Calculated maximum atomic spin moment and mean nearest-neighbour distance (method r2SCAN, code VASP) are tabulated for 19 crystals of space group P4/mmm.

```
crystal     max. spin moment of an atom (μB)  mean nearest-neighbour distance (Å)
MnCrTe2                                 4.46                                2.898
Mn2TeSe                                 4.38                                2.817
Mn2Pd5Pt                                4.15                                2.762
MnFePd6                                 4.13                                2.725
Mn2Co4PbSb                              3.64                                2.588
FePd                                    3.23                                2.677
ZrCrN2                                  3.14                                2.210
MnAlCo2                                 3.11                                2.443
MnGa                                    3.04                                2.675
Fe6CoPt                                 2.98                                2.496
FeCo3                                   2.83                                2.463
HfCrC2                                  2.43                                2.198
CoPd                                    2.14                                2.645
CoNi6Pd                                 2.06                                2.461
La2NiSnO6                               1.67                                2.125
Sr2TiRuO6                               1.42                                2.114
Sr2TaRuO6                               0.82                                2.119
SrCu3O4                                 0.56                                2.015
Al3Co2Ir                                0.45                                2.485
```

Where the maximum atomic spin moment is larger, the mean nearest-neighbour distance is usually larger too. ZrCrN2 and CoPd do not follow this: ZrCrN2 has the larger maximum atomic spin moment (3.14 μB against 2.14 μB), but its mean nearest-neighbour distance is smaller (2.210 Å against 2.645 Å). The maximum atomic spin moment ranges from 0.45 μB for Al3Co2Ir to 4.46 μB for MnCrTe2.